Listed here are 17 sheets that contain selenium together with their work function and density of states near the Fermi level, each obtained from a PBEsol calculation in GPAW 26.7.0.

| crystal | work function (eV) | DOS within 0.2 eV of the Fermi level (states/eV per atom) |
|---|---|---|
| Ti2Sn2SeS7 | 6.1 | 0.16 |
| Nb3Se2S4 | 5.9 | 0.78 |
| Zr2Sn2Se7S | 5.9 | 0.19 |
| HfMoSe4 | 5.7 | 0.53 |
| Ti2SeS3 | 5.6 | 0.19 |
| VSnSe2S2 | 5.6 | 0.38 |
| TiWSe4 | 5.5 | 0.51 |
| InSbSe3 | 5.4 | 0.25 |
| TaMo3Se8 | 5.4 | 0.45 |
| Ta2SnSe2S4 | 5.3 | 0.27 |
| GaSbTeSe2 | 5.3 | 0.34 |
| TaNbTe2Se2 | 5.2 | 0.92 |
| TiSnTe2Se2 | 5.2 | 0.41 |
| Cr3Se4 | 5.1 | 0.47 |
| NbAlTe2Se2 | 4.9 | 0.33 |
| GaSbTe2Se | 4.9 | 0.35 |
| W3Se4 | 4.5 | 0.43 |

The density of states near the Fermi level and the work function show no clear relation in this table.